# Crystals of three elements: calculated elastic constant C33 and density of states near the Fermi level

Using CP2K 2026.2 with LDA, the elastic constant C33 and density of states near the Fermi level were calculated for 17 crystals of three elements, and the table below presents them side by side.

```
crystal   structure  C33 (GPa)  DOS within 0.2 eV of the Fermi level (states/eV per atom)
Al2GaNi2       P3m1        346                                                       0.26
AlNiCu         P3m1        330                                                       0.51
AlCuAg         P3m1        233                                                       0.29
YScAs2       P4/mmm        222                                                       0.12
InBP2         P-4m2        200                                                       0.08
GaBSb2         P3m1        185                                                       0.09
ScBSe3        I-4m2        172                                                       0.30
Ga3SbP2        P3m1        154                                                       0.03
Cd2SeS         R-3m        122                                                       0.27
ZnPbSe2        R-3m        110                                                       0.08
ZnGeN2        P-6m2        106                                                       0.31
GaIn2Sb3       P3m1         94                                                       0.04
InTlTe3         R3m         69                                                       0.48
Ti2Se3S        P3m1         57                                                       0.30
B2TeC          P3m1         55                                                       0.16
Ga3InTe4       P3m1         33                                                       0.02
SiPbSb2         R3m         31                                                       0.21
```

Al2GaNi2 stands out with an elastic constant C33 of 346 GPa, the highest in the table, while the elastic constant C33 of SiPbSb2, at 31 GPa, is the lowest. Knowing the density of states near the Fermi level of a crystal in this table tells us little about its elastic constant C33, since the two are not related in any evident way. The 3 crystals that contain aluminium have a mean elastic constant C33 of 303 GPa, compared with 115 GPa for the remaining ones.